The following table gives density of states near the Fermi level, formation energy and mean nearest-neighbour distance for 18 crystals of space group C222. These are calculated values, obtained with Quantum ESPRESSO 7.5 at the PBE level.

| crystal | DOS within 0.2 eV of the Fermi level (states/eV per atom) | formation energy (eV/atom) | mean nearest-neighbour distance (Å) |
|---|---|---|---|
| TiTa2Si6 | 0.24 | −0.5184 | 2.572 |
| HfV2O6 | 0.24 | −2.6270 | 1.799 |
| NbW2Si6 | 0.25 | −0.3724 | 2.560 |
| Ti2NbSi6 | 0.31 | −0.5608 | 2.573 |
| PdPtSn8 | 0.36 | −0.2475 | 2.832 |
| Zr2NbGe6 | 0.32 | −0.4755 | 2.735 |
| HfNb2O6 | 0.61 | −2.5695 | 1.916 |
| CuAuSn8 | 0.45 | −0.0245 | 2.819 |
| In8CuAu | 0.39 | −0.0494 | 2.797 |
| CuPdSn8 | 0.42 | −0.0995 | 2.807 |
| Ti2NbGe6 | 0.35 | −0.4010 | 2.679 |
| NbV2Si6 | 0.51 | −0.4870 | 2.505 |
| AuPdSn8 | 0.44 | −0.1495 | 2.841 |
| NbMo2Ge6 | 0.40 | −0.1781 | 2.655 |
| Ta2NbGe6 | 0.39 | −0.2628 | 2.684 |
| HfTa2Si6 | 0.21 | −0.4872 | 2.603 |
| NiAuSn8 | 0.42 | −0.0837 | 2.760 |
| ZrTa2Si6 | 0.22 | −0.5035 | 2.606 |

There is a general tendency for the formation energy to be higher where the mean nearest-neighbour distance is larger. PdPtSn8 and NiAuSn8 are an exception: the mean nearest-neighbour distance of PdPtSn8 is larger (2.832 Å against 2.760 Å), but its formation energy of −0.2475 eV/atom is lower than that of NiAuSn8 (−0.0837 eV/atom). Another departure from the trend is seen with ZrTa2Si6 and NbW2Si6. The mean nearest-neighbour distance of ZrTa2Si6 is larger than that of NbW2Si6 (2.606 Å against 2.560 Å), but the formation energy of ZrTa2Si6 is lower, at −0.5035 eV/atom compared with −0.3724 eV/atom.